Results for crystals that contain germanium: maximum zone-centre phonon frequency without LO shift and Poisson's ratio

For 15 crystals that contain germanium, the maximum zone-centre phonon frequency without LO shift and Poisson's ratio were calculated with SevenNet-0, using SevenNet, and the results are collected in the table.

```
crystal	max. phonon at Γ, no LO shift (cm⁻¹)	Poisson's ratio
In2GeSnO7 (Cm)	871.31	0.325
Ge3Sn3N8 (R-3m)	737.51	0.295
Ni2PdPtGe4 (Pm)	242.12	0.406
MgGeO3 (Pnma)	722.20	0.271
BaAl2AuGe (I4mm)	251.26	0.362
Ti2Pt2SiGe (Pmn2_1)	366.84	0.437
GeCO4 (P2)	1158.30	0.243
PdRuSiGe (Pmn2_1)	298.37	0.384
Li4HgGeO4 (C2/m)	682.86	0.270
Ni2Pd2SiGe3 (Pm)	350.76	0.414
Mg2SiGeO6 (R3)	725.47	0.274
ZrGeO4 (Cmmm)	750.35	0.288
K2Si2Ge2O7 (P-3m1)	1018.20	0.263
Si7Ge3 (Cm)	399.79	0.292
HfGeSn2O8 (Cm)	764.55	0.357
```

Crystals with a higher Poisson's ratio tend to have a lower maximum zone-centre phonon frequency without LO shift. The Poisson's ratio of In2GeSnO7 is higher than that of Li4HgGeO4, 0.325 compared with 0.270, and still its maximum zone-centre phonon frequency without LO shift is higher: 871.31 cm⁻¹ for In2GeSnO7, 682.86 cm⁻¹ for Li4HgGeO4.

BaAl2AuGe and HfGeSn2O8 have nearly the same Poisson's ratio, 0.362 and 0.357, but clearly different maximum zone-centre phonon frequency without LO shift: 251.26 cm⁻¹ against 764.55 cm⁻¹. The 3 crystals that contain palladium have a mean Poisson's ratio of 0.401, the others one of 0.306. The highest Poisson's ratio in this set belongs to Ti2Pt2SiGe (0.437) and the lowest to GeCO4 (0.243).